In this example, VASP 6.6.1 and rev-vdW-DF2 were used to calculate the lattice parameter c, band gap, volume per atom and lattice parameter b for 9 crystals of space group Aea2, and the results are collected in the table below.

| crystal | c (Å) | band gap (eV) | volume per atom (Å³) | b (Å) |
|---|---|---|---|---|
| SeI | 5.063 | 0.72 | 33.007 | 6.62 |
| SBr | 4.946 | 1.57 | 27.923 | 6.46 |
| SeBr | 4.724 | 0.78 | 28.555 | 6.38 |
| SO2 | 6.033 | 2.52 | 17.269 | 5.79 |
| TeO2 | 5.136 | 0.00 | 13.961 | 5.59 |
| SI | 5.066 | 0.94 | 31.550 | 6.69 |
| SeO2 | 5.794 | 1.24 | 15.789 | 5.60 |
| TeI | 4.378 | 0.65 | 37.360 | 7.28 |
| SCl | 4.943 | 2.25 | 26.210 | 6.46 |

As a general pattern, the volume per atom tends to be larger where the lattice parameter b is larger. Some crystals may not follow it. Not every pair follows it. Compare SCl and SeBr: the lattice parameter b of SCl is 6.46 Å, that of SeBr is 6.38 Å, but for the volume per atom we find 26.210 Å³ for SCl and 28.555 Å³ for SeBr, so the volume per atom of SCl is smaller.